**Table of bulk modulus and Debye temperature for crystals of space group Cm**

For 15 crystals of space group Cm, the table gives the bulk modulus and Debye temperature as calculated with PET-OMAD-S in UPET 0.3.1. The mean atomic mass needs no calculation, since the formula fixes it.

| crystal | mean atomic mass (u) | bulk modulus (GPa) | elastic Debye temperature (K) |
|---|---|---|---|
| GaIn4BP6 | 60.5 | 74.1 | 337.1 |
| AlGaIn2P4 | 56.3 | 72.2 | 342.4 |
| NbWAsP3 | 74.1 | 161.8 | 468.1 |
| MgZn4HgSe2S4 | 64.4 | 64.1 | 260.8 |
| Nb3V3CN5 | 42.8 | 306.4 | 747.3 |
| Mg4Te3Se | 69.9 | 36.5 | 187.9 |
| In7Sb4As3 | 108.3 | 44.9 | 199.3 |
| Cd2Hg6SeS7 | 108.2 | 57.2 | 161.4 |
| GaIn5As3P3 | 80.1 | 60.0 | 264.4 |
| AlGaIn3As3P2 | 72.8 | 62.2 | 284.9 |
| ZrHf3Si8 | 70.9 | 130.9 | 460.5 |
| InB7As3P5 | 35.6 | 128.9 | 634.5 |
| Mg2CdHg3S6 | 79.6 | 57.5 | 197.6 |
| Ca2As5P | 60.7 | 47.5 | 292.6 |
| ZnCd3TeSe2S | 90.0 | 52.4 | 196.7 |

Of all crystals in the table, Nb3V3CN5 has the highest bulk modulus (306.4 GPa) and Mg4Te3Se the lowest (36.5 GPa). Most crystals that have a higher bulk modulus also show a higher Debye temperature. One departure is seen for MgZn4HgSe2S4, whose bulk modulus of 64.1 GPa is higher than the 47.5 GPa of Ca2As5P, while its Debye temperature of 260.8 K is lower than the 292.6 K of Ca2As5P.